This page collects calculated outward shift of the neighbours and maximum shift of a host atom for 14 molybdenum vacancies in crystals that contain molybdenum. The calculations used PET-OMat-S in UPET.

| crystal | crystal structure | defect | mean outward shift of neighbours (Å) | max. shift of a host atom (Å) |
|---|---|---|---|---|
| MoB4 | Immm | Mo vacancy, cell of 39 atoms | -0.061 | 0.1 |
| MoSe2 | – | Mo vacancy, sheet, cell of 35 atoms | -0.041 | 0.0 |
| NbAlMoC | P-6m2 | Mo vacancy, cell of 31 atoms | -0.030 | 0.1 |
| W3Mo | P2/m | Mo vacancy, cell of 31 atoms | -0.022 | 0.0 |
| WMo | C2/m | Mo vacancy (next to 4 Mo and 4 W), cell of 23 atoms | -0.017 | 0.0 |
| TiMo | CsCl type | Mo vacancy, cell of 31 atoms | -0.016 | 0.1 |
| WMoN2 | P3m1 | Mo vacancy (site 1 of 2), cell of 31 atoms | -0.003 | 0.2 |
| MoN | P6_3mc | Mo vacancy (site 2 of 2), cell of 31 atoms | -0.002 | 0.2 |
| CrW2MoN4 | P3m1 | Mo vacancy, cell of 31 atoms | 0.001 | 0.2 |
| VMoN2 | P-3m1 | Mo vacancy, cell of 35 atoms | 0.009 | 0.1 |
| VMo3N4 | P-3m1 | Mo vacancy (site 1 of 2), cell of 31 atoms | 0.025 | 0.2 |
| MoTeS | – | Mo vacancy, sheet, cell of 35 atoms | 0.044 | 0.1 |
| TiMoN2 | P-6m2 | Mo vacancy, cell of 35 atoms | 0.100 | 0.2 |
| TaMoC2 | P-6m2 | Mo vacancy, cell of 35 atoms | 0.172 | 0.2 |

On the whole, the maximum shift of a host atom is larger in crystals whose outward shift of the neighbours is larger. The tendency does not hold for the Mo vacancy in MoTeS compared with the Mo vacancy in WMoN2. The Mo vacancy in MoTeS has the larger outward shift of the neighbours, 0.044 Å against -0.003 Å. Its maximum shift of a host atom of 0.1 Å is still smaller than the 0.2 Å of the Mo vacancy in WMoN2. The largest outward shift of the neighbours in the table belongs to the Mo vacancy in TaMoC2, at 0.172 Å. The smallest belongs to the Mo vacancy in MoB4, at -0.061 Å.